The table below contains 16 point defects in crystals that contain cadmium. For each of them it gives the gap between filled and empty levels and maximum shift of a host atom, which were calculated with PBEsol using VASP.

| crystal | crystal structure | defect | gap between filled and empty levels (eV) | max. shift of a host atom (Å) |
|---|---|---|---|---|
| MgZn4Cd3O8 | P3m1 | Zn interstitial, cell of 33 atoms | 0.000 | 1.569 |
| MgZnCdO3 | Cm | Cd vacancy (site 1 of 2), cell of 35 atoms | 0.000 | 0.134 |
| NaCdP | P6_3mc | Cd vacancy, cell of 23 atoms | 0.000 | 0.211 |
| Cd3TeSeS | P3m1 | Cd vacancy (next to 3 S and 1 Se), cell of 23 atoms | 0.000 | 0.264 |
| Na2CdSn | P6_3/mmc | Na vacancy, cell of 31 atoms | 0.000 | 0.568 |
| CdTe | I-4m2 | Cd vacancy, +0.75% biaxial strain in the (001) plane, cell of 31 atoms | 0.000 | 0.287 |
| Sc2CdO4 | spinel | Sc vacancy, cell of 27 atoms | 0.000 | 0.282 |
| MgCdTe2 | R3m | Cd-on-Te antisite (next to 3 Cd and 1 Mg), −2% biaxial strain in the (0001) plane, cell of 28 atoms | 0.227 | 0.818 |
| MgCd2Hg3Te6 | P3m1 | Te vacancy (next to 3 Hg and 1 Mg), cell of 35 atoms | 0.363 | 1.606 |
| ZnCdRh4O8 | F-43m | O vacancy (next to 1 Cd and 3 Rh), cell of 27 atoms | 0.467 | 0.623 |
| CdSe2 | Pa-3 | O interstitial, cell of 25 atoms | 0.628 | 0.978 |
| Cd2Pb3Te2S3 | Cm | Pb-on-Cd antisite (next to 6 Te), cell of 30 atoms | 0.651 | 0.140 |
| Cd6TeSe5 | R3 | Se-on-Cd antisite (site 3 of 4), cell of 24 atoms | 0.709 | 0.177 |
| BeCd3Se2S2 | P3m1 | S-on-Se antisite (next to 3 Be and 1 Cd), cell of 32 atoms | 0.818 | 0.100 |
| CdS | zinc blende | S vacancy, cell of 31 atoms | 1.792 | 0.420 |
| ZnAl4CdO8 | F-43m | O vacancy (next to 3 Al and 1 Zn), cell of 27 atoms | 1.988 | 0.443 |

Knowing the maximum shift of a host atom of a crystal in this set does not tell you much about its gap between filled and empty levels.